Crystals that contain oxygen and their calculated shear modulus, density and maximum zone-centre phonon frequency without LO shift

Listed here are 6 crystals that contain oxygen with their shear modulus, density and maximum zone-centre phonon frequency without LO shift, calculated at the SevenNet-0 level using SevenNet.

| crystal | structure | shear modulus (GPa) | density (g/cm³) | max. phonon at Γ, no LO shift (cm⁻¹) |
|---|---|---|---|---|
| LuScTa2O8 | Imm2 | 78 | 7.82 | 787.00 |
| SnSiO4 | C222_1 | 17 | 3.28 | 1010.83 |
| MgCoO2 | P3m1 | 30 | 3.89 | 490.97 |
| ZrZnO3 | R3c | 61 | 5.60 | 698.25 |
| YNbO4 | P2_1 | 62 | 5.44 | 733.29 |
| Ba3VGa3Si2O14 | P321 | 41 | 4.79 | 947.82 |

Where one crystal has a higher density than another, its shear modulus is in most cases higher too. ZrZnO3 does not fit this tendency: its density is higher than that of YNbO4 (5.60 g/cm³ against 5.44 g/cm³), yet its shear modulus is lower (61 GPa against 62 GPa).